## Point defects in crystals that contain germanium: outward shift of the neighbours and maximum gap near the Fermi level

This report covers 7 point defects in crystals that contain germanium. Their outward shift of the neighbours and maximum gap near the Fermi level were obtained from r2SCAN+rVV10 calculations carried out with the unnamed plane-wave code.

| crystal | crystal structure | defect | mean outward shift of neighbours (Å) | max. gap near the Fermi level (eV) |
|---|---|---|---|---|
| ScGe2SbTe5 | P3m1 | Sb vacancy, cell of 35 atoms | −0.070 | 0.6 |
| Cd2SiGeO6 | R3 | Cd-on-Ge antisite, cell of 40 atoms | 0.210 | 1.8 |
| Ge4SnTe4Se | R3m | Se-on-Ge antisite (site 3 of 4), cell of 30 atoms | 0.196 | 0.3 |
| GeBi4Te7 | P-3m1 | Te-on-Bi antisite (site 1 of 2), cell of 36 atoms | −0.046 | 0.6 |
| GeSb4Te7 | P-3m1 | Sb vacancy (site 2 of 2), cell of 35 atoms | 0.027 | 0.4 |
| Mg14Ge5O24 | Pbam | Mg vacancy (site 6 of 6), cell of 85 atoms | 0.133 | 3.8 |
| Sc2Ge2Te5 | P-3m1 | Te vacancy (next to 3 Ge and 3 Sc), cell of 35 atoms | −0.199 | 0.5 |

We looked for a trend between the maximum gap near the Fermi level and the outward shift of the neighbours here and found none worth stating. The Mg vacancy in Mg14Ge5O24 has the largest maximum gap near the Fermi level in the table, at 3.8 eV, and the Se-on-Ge antisite in Ge4SnTe4Se has the smallest maximum gap near the Fermi level, at 0.3 eV.